## Computed lattice parameter a, birefringence, electronic permittivity and band gap for crystals of space group I4_1/a

The table lists 15 crystals of space group I4_1/a. For each crystal it gives the lattice parameter a, birefringence, electronic permittivity and band gap. All values were calculated with PBEsol in VASP.

```
crystal  a (Å)  birefringence, extraordinary less ordinary index  electronic relative permittivity  band gap (eV)
LiYF4    5.157                                              0.03                              2.37            8.0
LiLuF4   5.122                                              0.03                              2.40            7.2
RbTcO4   5.821                                              0.03                              2.74            3.6
CaSO4    4.843                                             -0.02                              3.01            6.1
CaSeO4   5.054                                             -0.03                              3.41            3.4
BaWO4    5.614                                              0.00                              3.57            4.6
CaTeO4   5.254                                              0.01                              4.09            2.0
ThGeO4   5.143                                              0.00                              4.47            4.1
YTaO4    5.175                                             -0.05                              4.69            4.3
HfSnO4   5.059                                             -0.10                              5.08            3.0
YVO4     5.009                                             -0.10                              5.10            2.7
ZrSnO4   5.083                                             -0.10                              5.30            3.2
LuVO4    4.962                                             -0.12                              5.36            2.5
VAlO4    4.523                                             -0.17                              5.69            1.8
ScVO4    4.845                                             -0.17                              6.18            2.3
```

Of all crystals here, RbTcO4 has the largest lattice parameter a. Its value is 5.821 Å. The smallest lattice parameter a is that of VAlO4, at 4.523 Å. Crystals with a larger lattice parameter a mostly have a higher birefringence as well. This is a tendency, not a strict rule. HfSnO4 and CaSO4 go against this tendency. HfSnO4 has the larger lattice parameter a, 5.059 Å against 4.843 Å. Yet its birefringence is lower, -0.10 against -0.02. Compare LiLuF4 with ZrSnO4. Their lattice parameters a are close, 5.122 Å and 5.083 Å. Their birefringences are not, 0.03 and -0.10.